### Computed band gaps of crystals of three elements

For 10 crystals of three elements I ran PBE+D3 calculations in PySCF 2.15.1. The table gives the resulting band gaps. The geometries come from an earlier PBE+D3(BJ) relaxation. The mean atomic mass follows from the formula alone.

| crystal | band gap (eV) | mean atomic mass (u) |
|---|---|---|
| Bi8Te5Se (P2/m) | 0.0 | 170.6 |
| Bi4TeSe2 (C2/m) | 0.0 | 160.2 |
| Bi8TeSe5 (P2/m) | 0.0 | 156.7 |
| Sb2Te2Se (R-3m) | 0.0 | 115.5 |
| In4Se3S (Cm) | 0.4 | 91.0 |
| In2SeS (P-3m1) | 0.5 | 85.2 |
| Sb4Se3S3 (Pmn2_1) | 0.9 | 82.0 |
| LiLaO2 (P4/mmm) | 0.7 | 44.5 |
| LiSbO2 (P4mm) | 1.2 | 40.2 |
| B6PN5 (P-6m2) | 0.5 | 13.8 |

Where the band gap is larger, the mean atomic mass is mostly lower. One exception: Sb4Se3S3 has a larger band gap than B6PN5, 0.9 eV against 0.5 eV, but its mean atomic mass is higher, 82.0 u against 13.8 u.